# Calculated band gap and refractive index for crystals of four elements

The table below covers 9 crystals of four elements. Its columns give the band gap and refractive index. None of these values was measured. They come from r2SCAN calculations in the unnamed code. The geometry of each crystal was relaxed earlier, using PBE. Mean atomic mass comes straight from the chemical formula, not from the calculations.

\begin{tabular}{lrrr}
\hline
crystal & band gap (eV) & long-wavelength refractive index & mean atomic mass (u) \\
\hline
ZrSi4GeN8 (Pm) & 3.1 & 2.2 & 27.7 \\
LiInTl2F6 (Fm-3m) & 4.5 & 1.7 & 64.5 \\
ScAlIn2N4 (Cm) & 1.5 & 2.5 & 44.7 \\
Al3Ga2InN6 (P1) & 2.7 & 2.3 & 34.9 \\
Pb2BrClF2 (P4mm) & 3.5 & 2.1 & 94.6 \\
CsTlSnF6 (P3m1) & 5.5 & 1.5 & 63.3 \\
Y2ScAlN4 (Cm) & 2.3 & 2.4 & 38.2 \\
Al3GaIn2N6 (P1) & 2.3 & 2.3 & 38.7 \\
Sc3AlGa2N6 (Cm) & 2.9 & 2.4 & 32.1 \\
\hline
\end{tabular}

In most cases a higher refractive index goes with a smaller band gap. Compare Sc3AlGa2N6 with Al3GaIn2N6. The refractive index is 2.4 for Sc3AlGa2N6 and 2.3 for Al3GaIn2N6. By the tendency, you would expect the opposite of what we find: the band gap of Sc3AlGa2N6 is larger, 2.9 eV against 2.3 eV. Of all crystals here, ScAlIn2N4 has the highest refractive index: 2.5. CsTlSnF6 has the lowest refractive index: 1.5. The 3 crystals that contain fluorine have a mean refractive index of 1.8. For the others the mean is 2.4.